Crystals that contain silicon: calculated minimum direct gap, transverse speed of sound and estimated Vickers hardness

We calculated the minimum direct gap, transverse speed of sound and estimated Vickers hardness of 6 crystals that contain silicon at the PBEsol level with the unnamed plane-wave code. The values are listed in the table below.

```
crystal         minimum direct gap (eV)  transverse speed of sound (km/s)  estimated Vickers hardness (GPa)
Si7Ge (Pm)                        0.287                              4.65                              8.98
Si2Sn (Cm)                        0.461                              3.30                              6.52
Si5Ge3 (Pmm2)                     0.477                              4.03                              8.69
Si7Ge (Pmm2)                      0.544                              4.69                              9.12
Si4SnC5 (I-4)                     2.061                              6.10                             24.10
SiGe5N8 (R-3m)                    2.127                              5.38                             26.98
```

In most cases, a crystal whose transverse speed of sound is higher also has an estimated Vickers hardness that is higher. A comparison of Si4SnC5 and SiGe5N8 runs against this tendency. Si4SnC5 has the higher transverse speed of sound of the two (6.10 km/s against 5.38 km/s), while its estimated Vickers hardness (24.10 GPa) is lower than that of SiGe5N8 (26.98 GPa). The transverse speed of sound ranges from 3.30 km/s for Si2Sn to 6.10 km/s for Si4SnC5.